For 16 crystals of space group P3m1 that contain sulfur, the formation energy and lattice parameter a were calculated with rev-vdW-DF2, using CP2K. The results are given in the following table.

```
crystal     formation energy (eV/atom)   a (Å)
Sn4TeSe4S3                     −0.3121  3.8754
ZrHfSnS6                       −1.0482  4.4967
Zr4TeSe6S                      −1.3639  3.7853
Ge2Se3S                        −0.1675  3.6134
W2Se3S                         −0.6560  3.2780
ZrMoTe3S                       −0.7244  3.6740
Cd6Te3Se2S                     −0.4818  4.4914
Sn4Se7S                        −0.3187  3.9031
TiWTe2S2                       −0.7478  3.4479
TiMoTe3S                       −0.6326  3.5782
Re4Se5S3                       −0.2066  3.1870
HfMoTe3S                       −0.7027  3.6530
Mo4Te5SeS2                     −0.4088  3.4673
Ta2TeSe2S                      −0.7573  3.5122
NbSn2Se3S3                     −0.5257  3.6987
Ti2Se3S                        −1.1356  3.4521
```

The formation energy ranged from −1.3639 eV/atom for Zr4TeSe6S to −0.1675 eV/atom for Ge2Se3S. The values in the table gave no indication that the formation energy depended on the lattice parameter a in a systematic way.